The table lists formation energy and mean nearest-neighbour distance for 13 crystals of space group P6_3/mmc. All values were calculated with PBEsol in VASP.

| crystal | formation energy (eV/atom) | mean nearest-neighbour distance (Å) |
|---|---|---|
| K3Sb | -0.41 | 3.5100 |
| RbSn3 | -0.16 | 3.2319 |
| SrLiAl | -0.05 | 3.0449 |
| CdPd2 | -0.14 | 2.7394 |
| SrBrF | -3.12 | 2.6935 |
| CuAu2Sn3 | -0.18 | 2.6817 |
| AlSn | 0.31 | 2.6662 |
| ZrSi | -0.24 | 2.6249 |
| TiNb2C | -0.32 | 2.3673 |
| OsSi | 0.45 | 2.3470 |
| RuWN2 | -0.06 | 2.1349 |
| VMo3N4 | -0.79 | 2.1164 |
| LiYO2 | -2.92 | 1.9015 |

Of all entries, K3Sb shows the largest mean nearest-neighbour distance (3.5100 Å) and LiYO2 the smallest (1.9015 Å). Here the mean nearest-neighbour distance varies without a clear connection to the formation energy.